**A table of density, formation energy and mean nearest-neighbour distance for crystals of four elements**

Using MACE-MPA-0 in MACE, we calculated the density, formation energy and mean nearest-neighbour distance of 16 crystals of four elements, and the results are listed below. The column for mean atomic mass is taken from the formula of each crystal, not from the calculations.

\begin{tabular}{lrrrr}
\hline
crystal & density (g/cm³) & formation energy (eV/atom) & mean atomic mass (u) & mean nearest-neighbour distance (Å) \\
\hline
LaLuSc2O6 (P-3m1) & 5.85 & -3.663 & 50.0 & 2.120 \\
Sr2ZrPbO6 (Pmm2) & 6.10 & -2.568 & 57.0 & 2.191 \\
CaLaSn2O6 (R32) & 6.11 & -2.420 & 51.2 & 2.181 \\
HfSnPb2O6 (Fm-3m) & 9.47 & -2.116 & 80.8 & 2.239 \\
BaSn2PbO6 (Pm) & 7.77 & -1.924 & 67.8 & 2.192 \\
Sr2Cu3I2O4 (I4/mmm) & 5.07 & -1.451 & 62.2 & 2.338 \\
HfNbCrN3 (P3m1) & 9.87 & -1.081 & 60.9 & 2.143 \\
AlGa3As2P2 (Amm2) & 4.20 & -0.429 & 56.0 & 2.412 \\
Ni2Pd2SiGe (P-6m2) & 9.10 & -0.409 & 71.8 & 2.463 \\
AlGa5As5P (P3m1) & 4.66 & -0.383 & 65.1 & 2.458 \\
ZrAlInNi2 (Cmmm) & 7.17 & -0.361 & 70.1 & 2.623 \\
AlIn2AsP2 (I-4m2) & 4.30 & -0.343 & 65.6 & 2.510 \\
Ga4SbAsP2 (Cm) & 4.72 & -0.301 & 67.2 & 2.429 \\
Nb2NiRuSi2 (R-3m) & 6.96 & -0.137 & 67.0 & 2.471 \\
CrRuWN3 (P3m1) & 10.70 & -0.079 & 63.2 & 2.055 \\
TaAlW4Mo2 (P4/mmm) & 14.72 & 0.038 & 141.9 & 2.749 \\
\hline
\end{tabular}

On the whole, mean atomic mass and mean nearest-neighbour distance go together here: where the mean atomic mass is higher, the mean nearest-neighbour distance is usually larger too. Exceptions exist. Take HfSnPb2O6: its mean atomic mass, 80.8 u, is higher than that of AlIn2AsP2, 65.6 u. Yet its mean nearest-neighbour distance, 2.239 Å, is smaller than that of AlIn2AsP2, 2.510 Å. The table spans mean nearest-neighbour distance values from 2.055 Å for CrRuWN3 up to 2.749 Å for TaAlW4Mo2.